A table of density of states near the Fermi level and formation energy for crystals that contain silver

Here we summarize PBEsol calculations in GPAW 26.7.0 of the density of states near the Fermi level and formation energy for 8 crystals that contain silver. Only the mean atomic mass is not a calculated result. It is obtained from the chemical formula.

```
crystal    structure  mean atomic mass (u)  DOS within 0.2 eV of the Fermi level (states/eV per atom)  formation energy (eV/atom)
ScAgGe         P-62m                    75                                                       0.19                     -0.6431
Ag2AuSb2        Aea2                   131                                                       0.31                      0.1214
CuAgPdSn        Pmm2                    99                                                       0.33                     -0.1789
Mg6AgAu       P4/mmm                    56                                                       0.34                     -0.2281
CuAg2Sn         P3m1                    99                                                       0.35                      0.1521
AgIrRuMo        P3m1                   124                                                       0.76                      0.1639
TaAg          P4/nmm                   144                                                       0.83                      0.2541
Fe3Ag3Se4         Cm                    81                                                       1.00                      0.0871
```

Crystals with a higher mean atomic mass mostly have a higher formation energy as well, though the trend is not strict. The trend does not hold for ScAgGe and Mg6AgAu. With 75 u against 56 u, ScAgGe has the higher mean atomic mass, and still its formation energy, at -0.6431 eV/atom, is lower than that of Mg6AgAu, at -0.2281 eV/atom. The formation energy is highest for TaAg, with 0.2541 eV/atom, and lowest for ScAgGe, with -0.6431 eV/atom.